### Density, volume per atom and formation energy of crystals of space group P-6m2

The table below lists the density, volume per atom and formation energy of 18 crystals of space group P-6m2, as calculated with LDA in CP2K. The column of mean atomic mass is obtained from the formula of each crystal rather than from the calculations.

| crystal | mean atomic mass (u) | density (g/cm³) | volume per atom (Å³) | formation energy (eV/atom) |
|---|---|---|---|---|
| Y2ScAlO6 | 35 | 4.7 | 12.15 | -3.756 |
| CuScO2 | 35 | 5.0 | 11.63 | -2.304 |
| Al2GaInO6 | 33 | 5.2 | 10.72 | -2.285 |
| Sc3GaN4 | 33 | 4.4 | 12.34 | -1.779 |
| V2SiS2N2 | 32 | 4.7 | 11.11 | -1.214 |
| Ti4AlGaC2 | 39 | 4.9 | 13.11 | -0.821 |
| MgPbSe2 | 97 | 5.2 | 30.85 | -0.546 |
| VTeSe | 86 | 6.7 | 21.32 | -0.494 |
| NaYNi4Si2 | 50 | 5.4 | 15.46 | -0.449 |
| Ni2AsP | 56 | 7.3 | 12.67 | -0.371 |
| InTe | 121 | 5.9 | 34.25 | -0.318 |
| La2Sc2Si3 | 65 | 3.9 | 27.51 | -0.310 |
| VAsSe4 | 74 | 6.0 | 20.47 | -0.268 |
| Cd4As2Se | 97 | 5.7 | 28.19 | -0.062 |
| Cd4P2Se | 84 | 5.3 | 26.50 | -0.027 |
| Cd4Sb2Se | 110 | 5.6 | 32.43 | 0.009 |
| InB3P2N2 | 30 | 3.4 | 14.36 | 0.484 |
| B3SbN2 | 30 | 3.7 | 13.67 | 1.269 |

As a rule, though with some exceptions, the crystals with a higher density are also those with a higher mean atomic mass. Al2GaInO6 departs from this tendency. Its density is higher than that of La2Sc2Si3 (5.2 g/cm³ against 3.9 g/cm³), yet its mean atomic mass is lower (33 u against 65 u). La2Sc2Si3 has the heavier atoms yet the lower density. This is explained by its volume per atom, 27.51 Å³ as opposed to 10.72 Å³ for Al2GaInO6, since density is simply the mean atomic mass over the volume per atom. With a density of 5.9 g/cm³, InTe closely matches VAsSe4 (6.0 g/cm³), but the mean atomic mass of InTe, 121 u, is clearly distinct from the 74 u of VAsSe4. Of the crystals listed, Ni2AsP has the highest density, at 7.3 g/cm³, and InB3P2N2 the lowest density, at 3.4 g/cm³.

The densities obtained with LDA are usually slightly too high, since the method tends to give slightly smaller volumes than measured.